Crystals that contain zinc compared by density, elastic constant C11, maximum zone-centre phonon frequency without LO shift and elastic constant C12

We calculated the density, elastic constant C11, maximum zone-centre phonon frequency without LO shift and elastic constant C12 of 9 crystals that contain zinc with SevenNet-0, running the calculations in SevenNet 0.13.0. The table gathers the results.

```
crystal	structure	density (g/cm³)	C11 (GPa)	max. phonon at Γ, no LO shift (cm⁻¹)	C12 (GPa)
ZnAgPO4	I-4	4.4	84.14	937.5	55
Zn3BN3	P4/mmm	5.6	283.58	1788.1	78
Zn4SnO5	R3m	5.6	110.41	515.5	112
ZnCuSi	P-62m	6.0	131.43	301.6	113
ZnNiTe2	R3m	6.0	58.28	176.2	38
Zn2SiSnO6	R3	6.1	358.41	737.0	163
ZnSnO3	R32	6.5	234.99	617.1	144
ZnAlPb	P4mm	7.2	46.48	203.7	36
Zn2GaPt	F-43m	10.8	97.43	141.8	126
```

For elastic constant C12, the table runs from 36 GPa for ZnAlPb up to 163 GPa for Zn2SiSnO6. A crystal with a higher elastic constant C11 will, more often than not, also have a higher elastic constant C12. The trend breaks for Zn3BN3 and Zn2GaPt: Zn3BN3 has a higher elastic constant C11 (283.58 GPa, against 97.43 GPa for Zn2GaPt), but the elastic constant C12 of Zn3BN3 is lower, at 78 GPa against 126 GPa.